The table we put together listed the elastic constant C12 and Young's modulus of 19 crystals that contain platinum, all calculated with SevenNet-0 in SevenNet.

| crystal | structure | C12 (GPa) | Young's modulus (GPa) |
|---|---|---|---|
| TiPt3 | Cu3Au type | 202.3 | 159 |
| Ni3Pd2Pt3 | P4mm | 196.1 | 174 |
| MnFePt6 | P4/mmm | 190.6 | 126 |
| Fe5CoCuPt | P4/mmm | 186.7 | 75 |
| Fe2Ni9Pt | P-3m1 | 172.1 | 163 |
| Fe2Co3Ni2Pt7 | P4mm | 161.6 | 168 |
| FePt | P4/mmm | 159.4 | 157 |
| PdPtSi | half-Heusler | 155.2 | 113 |
| Al2CoPt | P4/mmm | 151.5 | 100 |
| AlCuPt | P3m1 | 147.1 | 85 |
| CoPt | P4/mmm | 142.2 | 187 |
| ZrPtRuSi2 | I-4m2 | 140.6 | 51 |
| ScPt | CsCl type | 132.1 | 25 |
| CaPt3PbO8 | R3m | 107.2 | 103 |
| Zr6Ga2Pt | P-62m | 103.2 | 23 |
| HfPtBi | I4mm | 96.5 | 62 |
| Ga2FePt | P4/mmm | 93.3 | 86 |
| Zr6ZnPt | Pm-3 | 93.1 | 39 |
| K2PtC2 | P-3m1 | 14.7 | 36 |

Looking down the Young's modulus column, CoPt came out on top with 187 GPa, while Zr6Ga2Pt was at the other end with 23 GPa. There was a rough trend: a higher elastic constant C12 tended to come with a higher Young's modulus.

An exception we marked was Fe5CoCuPt. Its elastic constant C12 of 186.7 GPa was higher than the 142.2 GPa of CoPt, but its Young's modulus of 75 GPa came out lower than the 187 GPa of CoPt. Among the 3 crystals that contain nickel, the average Young's modulus was 168 GPa, against 89 GPa among all the others.